In the table that follows, 9 crystals that contain iron are listed together with their Debye temperature and Young's modulus. These values were not measured but calculated, with MACE-MPA-0 in MACE.

| crystal | structure | elastic Debye temperature (K) | Young's modulus (GPa) |
|---|---|---|---|
| ScHf5FeSb2 | Amm2 | 246 | 119.5 |
| Sc3Zr2HfFeTe2 | Pm | 277 | 96.0 |
| FeNi2Pt | Pmmm | 365 | 209.0 |
| Fe3Co4Pt | Cmmm | 380 | 187.1 |
| Fe3Mo | Cu3Au type | 382 | 168.9 |
| Mn2FeNi4Pt | P4mm | 418 | 216.9 |
| Fe2CoRh | Heusler | 443 | 227.2 |
| Fe3Co2Ni7 | P2/m | 505 | 256.5 |
| Fe2CoMo3B3 | Amm2 | 564 | 315.3 |

As a tendency, the Debye temperature increased along with the Young's modulus across the table. One exception was FeNi2Pt: its Young's modulus was higher than that of Fe3Mo (209.0 GPa against 168.9 GPa), yet its Debye temperature, 365 K, was lower than the 382 K of Fe3Mo.

The values of the Young's modulus spanned the range between Sc3Zr2HfFeTe2, with 96.0 GPa, and Fe2CoMo3B3, with 315.3 GPa. The 4 crystals that contain cobalt had a mean Young's modulus of 246.5 GPa, the others one of 162.1 GPa.

Calculations of this kind did not show whether all of these crystals could be made, and some of them existed only on paper.